# Elemental crystals: Fermi velocity and density of states near the Fermi level

The table lists 19 elemental crystals with their Fermi velocity and density of states near the Fermi level. I calculated all values with PBE in SIESTA. All calculations start from structures relaxed with PBEsol.

```
crystal        mean Fermi velocity (×10⁵ m/s)  DOS within 0.2 eV of the Fermi level (states/eV per atom)
Au (fcc)                                 14.0                                                        0.3
Cu (fcc)                                 11.3                                                        0.3
Cu (hcp)                                  9.9                                                        0.3
Al (hcp)                                 15.0                                                        0.4
In (fcc)                                 15.3                                                        0.4
Al (bcc)                                 15.8                                                        0.4
W (bcc)                                   8.3                                                        0.4
Sn (I4_1/amd)                            13.2                                                        0.5
Co (P6_3/mmc)                             3.3                                                        0.9
Co (Cmcm)                                 3.1                                                        1.0
Co (I4/mmm)                               3.6                                                        1.2
Hf (fcc)                                  4.8                                                        1.4
Nb (bcc)                                  5.8                                                        1.5
Lu (hcp)                                  3.1                                                        1.6
Ti (fcc)                                  3.6                                                        1.6
V (bcc)                                   4.1                                                        1.7
Pt (fcc)                                  4.3                                                        1.8
Pd (P6_3/mmc)                             2.3                                                        2.1
Pd (fcc)                                  2.9                                                        2.1
```

Crystals with a higher Fermi velocity mostly have a lower density of states near the Fermi level, though not in every case. Pt and Co (Cmcm) do not fit the tendency. With 4.3 ×10⁵ m/s against 3.1 ×10⁵ m/s, Pt has the higher Fermi velocity, while its density of states near the Fermi level of 1.8 states/eV per atom is higher than the 1.0 states/eV per atom of Co (Cmcm). Nb compared with Co (P6_3/mmc) is a further case. Its Fermi velocity is higher (5.8 ×10⁵ m/s vs. 3.3 ×10⁵ m/s), and its density of states near the Fermi level is nevertheless higher (1.5 states/eV per atom vs. 0.9 states/eV per atom). The 3 crystals that contain cobalt have a mean Fermi velocity of 3.3 ×10⁵ m/s. The others average 8.4 ×10⁵ m/s.